The table below lists the density and mean nearest-neighbour distance of 14 crystals that contain silver, calculated with MACE-MPA-0+D3(BJ) in MACE 0.3.16. Unlike the other columns, the mean atomic mass comes straight from the formula and not from the calculations.

| crystal | structure | mean atomic mass (u) | density (g/cm³) | mean nearest-neighbour distance (Å) |
|---|---|---|---|---|
| AgBiSbI | R3m | 141 | 7.5 | 2.945 |
| TaAgO3 | cubic perovskite | 67 | 8.8 | 2.159 |
| GaAgTe2 | I-42d | 108 | 5.9 | 2.672 |
| Ag2IBr | P4mm | 106 | 6.3 | 2.796 |
| InAgTeS | I2_12_12_1 | 96 | 5.6 | 2.594 |
| RhAgO2 | P6_3/mmc | 61 | 7.8 | 2.061 |
| AgGaS2 | I-42d | 60 | 4.7 | 2.352 |
| CaAgAs | P-62m | 74 | 5.9 | 2.816 |
| RbAgO | I4/mmm | 70 | 4.7 | 2.318 |
| ZnAg2SiSe4 | I-4 | 78 | 5.5 | 2.400 |
| NaAg2PS4 | I-4 | 50 | 3.7 | 2.256 |
| Na2InAgF6 | Fm-3m | 38 | 3.6 | 2.329 |
| Zn2Ag4Si2S5O3 | P1 | 52 | 4.9 | 2.017 |
| VAg3O4 | I-42m | 55 | 5.8 | 1.973 |

The largest mean nearest-neighbour distance in the table belongs to AgBiSbI and the smallest mean nearest-neighbour distance to VAg3O4. If you compare the mean atomic mass and the mean nearest-neighbour distance column, you will see that a higher mean atomic mass mostly goes with a larger mean nearest-neighbour distance. One exception is RhAgO2, whose mean atomic mass of 61 u is higher than the 38 u of Na2InAgF6, whilst its mean nearest-neighbour distance, 2.061 Å, is smaller than 2.329 Å.